Crystals that contain bismuth, volume per atom, formation energy and density

I calculated the volume per atom, formation energy and density of 9 crystals that contain bismuth with SevenNet-l3i5 in SevenNet, and the table below lists the results. I did not calculate the mean atomic mass. It comes from the chemical formula alone.

| crystal | structure | mean atomic mass (u) | volume per atom (Å³) | formation energy (eV/atom) | density (g/cm³) |
|---|---|---|---|---|---|
| TaBiO4 | Pmn2_1 | 75.7 | 14.55 | -2.05 | 8.6 |
| ScTiRuBiO6 | R3 | 49.9 | 12.47 | -2.02 | 6.6 |
| YPb2BiO6 | Fm-3m | 80.8 | 16.01 | -1.52 | 8.4 |
| NbCu2BiO6 | R-3 | 52.5 | 13.07 | -1.31 | 6.7 |
| Bi2TeO2 | I4/mmm | 115.5 | 20.84 | -0.91 | 9.2 |
| NaAgBi2O6 | R3 | 64.5 | 15.18 | -0.88 | 7.1 |
| Rb2Pb3Bi | R-3m | 166.9 | 38.19 | -0.23 | 7.3 |
| AgBi2 | P6/mmm | 175.3 | 29.10 | 0.18 | 10.0 |
| Zn3Bi2 | Pn-3m | 122.8 | 28.89 | 0.19 | 7.1 |

In this set the density is lowest for ScTiRuBiO6 (6.6 g/cm³) and highest for AgBi2 (10.0 g/cm³). As a rule, a higher density goes with a higher mean atomic mass in this table.

Compare TaBiO4 with Zn3Bi2: the first has the higher density (8.6 g/cm³ against 7.1 g/cm³) and still the lower mean atomic mass (75.7 u against 122.8 u). I find Zn3Bi2 less dense than TaBiO4 even though its atoms are heavier. This comes from the volume per atom, which is 28.89 Å³ for Zn3Bi2 and 14.55 Å³ for TaBiO4. Bi2TeO2 and Rb2Pb3Bi are another exception: Bi2TeO2 has the higher density (9.2 g/cm³ against 7.3 g/cm³), yet its mean atomic mass is lower (115.5 u against 166.9 u). Rb2Pb3Bi has the heavier atoms of the two and is still less dense than Bi2TeO2. The reason is that its atoms take up more room: 38.19 Å³ per atom against 20.84 Å³.